The table below lists the density, volume per atom and maximum atomic spin moment of 12 crystals of space group P3m1 that contain oxygen. I calculated all values with PBE in VASP.

```
crystal,density (g/cm³),volume per atom (Å³),max. spin moment of an atom (μB)
LaNdO3,6.88,15.99,2.80
LaY2TiO6,5.67,13.50,0.87
LaLu2TiO6,8.09,12.99,0.87
MgCdCo2O4,5.06,13.06,2.57
NaMn7O7F,3.95,14.15,4.47
La3FeO6,6.25,15.10,3.86
MgCu5O6,5.15,11.78,0.36
FeNiO2,6.31,9.64,3.65
CdCu3O4,5.92,12.88,0.35
YTiO3,5.06,12.12,0.88
Mg2Co3GeO6,5.38,10.14,2.59
MgCu2O3,4.64,11.89,0.26
```

There is no obvious pattern connecting the density with the volume per atom in this set. To get the density, take the mean atomic mass and divide it by the volume per atom. Working in u and Å³, the result times 1.6605 is the density in g/cm³.